Using SevenNet at the SevenNet-l3i5 level, we calculated the formation energy and density of 8 crystals of space group Immm that contain oxygen. The table summarizes the results.

| crystal | formation energy (eV/atom) | density (g/cm³) |
|---|---|---|
| Hf3TiO8 | -3.39 | 8.061 |
| Th2CeO6 | -3.75 | 8.967 |
| Hf3SiO8 | -3.21 | 8.334 |
| Sc3Zr2N3O4 | -2.04 | 4.308 |
| Zr4NbO10 | -3.05 | 6.067 |
| Sc3Ti2N3O4 | -2.22 | 4.116 |
| Sc3Hf2N3O4 | -2.20 | 6.283 |
| Si6GeSnO16 | -2.29 | 4.876 |

The highest density belongs to Th2CeO6 (8.967 g/cm³), the lowest to Sc3Ti2N3O4 (4.116 g/cm³). Crystals with a higher density tend to have a lower formation energy. Sc3Hf2N3O4 departs from this trend: its density of 6.283 g/cm³ exceeds the 4.876 g/cm³ of Si6GeSnO16, yet its formation energy of -2.20 eV/atom is higher than the -2.29 eV/atom of Si6GeSnO16.